# Net spin moment per atom and density of states near the Fermi level in a set of films with (110) faces

The table lists 13 films with (110) faces. For each, it gives the net spin moment per atom and density of states near the Fermi level. All values were calculated with PBE in VASP.

| crystal | crystal structure | film | net moment per atom (μB) | DOS within 0.2 eV of the Fermi level (states/eV per atom) |
|---|---|---|---|---|
| FeHgPt2(110) | P4/mmm | 8.1 Å | 0.926 | 0.724 |
| AlFe(110) | CsCl type | 8.2 Å | 0.717 | 0.951 |
| Fe5Ni4Pt(110) | Pmmm | 6.3 Å | 1.706 | 0.880 |
| Fe2Ru5(110) | – | 9 Å, Fe at the surface | 0.909 | 1.369 |
| Li3Mn2Ag5(110) | – | 11 Å, Mn at the surface | 0.860 | 0.501 |
| Fe(110) | bcc | 6.0 Å | 2.562 | 1.065 |
| La3Ce2C10(110) | – | 14 Å, Ce at the surface | 0.129 | 1.104 |
| FeRu2Si(110) | Heusler | 8.3 Å | 0.842 | 0.917 |
| MnSb4(110) | – | 8 Å, Sb at the surface | 0.675 | 0.547 |
| CrAu4(110) | I4/m | 4.6 Å | 0.826 | 0.534 |
| AlCo2B(110) | – | 8 Å, B at the surface | 0.348 | 0.679 |
| MnO(110) | – | 9 Å, Mn at the surface | 2.379 | 0.573 |
| MnAl2Cu(110) | P4/mmm | 6.0 Å | 0.708 | 0.515 |

In this set, the net spin moment per atom does not follow the density of states near the Fermi level in any clear way. Among these crystals, Fe(110) has the largest net spin moment per atom. La3Ce2C10(110) has the smallest one.